Calculated lattice parameters a of crystals of space group Pa-3

Calculations with optB88-vdW in CP2K 2026.2 gave the lattice parameters a of 10 crystals of space group Pa-3, which are listed here. Unlike the other columns, the mean atomic mass follows directly from the formula.

| crystal | mean atomic mass (u) | a (Å) |
|---|---|---|
| GeS2 | 46 | 6.11 |
| GaSb2 | 104 | 6.99 |
| HfS2 | 81 | 6.25 |
| PdTe2 | 121 | 6.78 |
| PdSb2 | 117 | 6.66 |
| SnS2 | 61 | 6.45 |
| MgO2 | 19 | 4.90 |
| RuSe2 | 86 | 6.05 |
| HfSe2 | 112 | 6.61 |
| TaSe2 | 113 | 6.42 |

Crystals with a higher mean atomic mass tend to have a larger lattice parameter a. PdSb2 and GaSb2 run against this tendency: PdSb2 has the higher mean atomic mass (117 u against 104 u), yet its lattice parameter a is smaller (6.66 Å against 6.99 Å).